The surface energy and ionisation energy shown here for 9 films with (100) faces that contain phosphorus come from PBEsol calculations run in GPAW 26.7.0.

| crystal | crystal structure | film | surface energy (J/m²) | ionisation energy (eV) |
|---|---|---|---|---|
| Al3In2P5(100) | Imm2 | 4.0 Å | 0.71 | 5.839 |
| Li3PS4(100) | I-42m | 8.3 Å | 0.52 | 5.745 |
| InBAsP(100) | Pmn2_1 | 3.7 Å | 0.60 | 5.470 |
| Al3In2AsP4(100) | Imm2 | 6.0 Å | 0.88 | 5.451 |
| Al5As3P2(100) | Imm2 | 5.9 Å | 0.93 | 5.425 |
| In2PBr(100) | Pmn2_1 | 4.1 Å | 0.14 | 5.239 |
| Al6SbAs2P3(100) | C2 | 6.0 Å | 0.90 | 5.232 |
| In3AsP2(100) | I-4m2 | 6.3 Å | 0.69 | 5.070 |
| AlIn4SbP4(100) | I-4 | 14.0 Å | 0.83 | 4.584 |

The surface energy ranges from 0.14 J/m² for In2PBr(100) up to 0.93 J/m² for Al5As3P2(100). Sorting by surface energy doesn't bring the ionisation energy into any clear order here. On average, the surface energy is 0.85 J/m² for the 5 crystals that contain aluminium and 0.49 J/m² for the rest.